**Calculated maximum atomic spin moment, distance to the site's neighbours and change in volume per atom of point defects in crystals that contain carbon**

Given: the maximum atomic spin moment, distance to the site's neighbours and change in volume per atom of 6 point defects in crystals that contain carbon, as calculated with PBEsol in VASP 6.6.1.

| crystal | crystal structure | defect | max. spin moment of an atom (μB) | mean distance to neighbours (Å) | change in volume (%) |
|---|---|---|---|---|---|
| Nb4MnC2S4 | P2/m | 12.5% Br | 3.67 | 2.716 | 6.86 |
| Ga2Fe6C | P4/mmm | 25% Zn | 2.24 | 2.594 | 0.05 |
| HfTiC2 | P4/mmm | 25% Mn | 2.37 | 2.205 | -1.39 |
| MoSiC2 | P-4m2 | 25% Cr | 2.17 | 1.992 | -1.58 |
| C | Ia-3 | Al-doped, cell of 32 atoms | 0.26 | 1.870 | 5.04 |
| CaCO3 | R-3c | 25% Al | 0.27 | 1.700 | 3.83 |

The change in volume per atom gives no clear guide to the distance to the site's neighbours here. Of these, Nb4MnC2S4 with 12.5% Br has the largest change in volume per atom (6.86 %) and MoSiC2 with 25% Cr the smallest change in volume per atom (-1.58 %).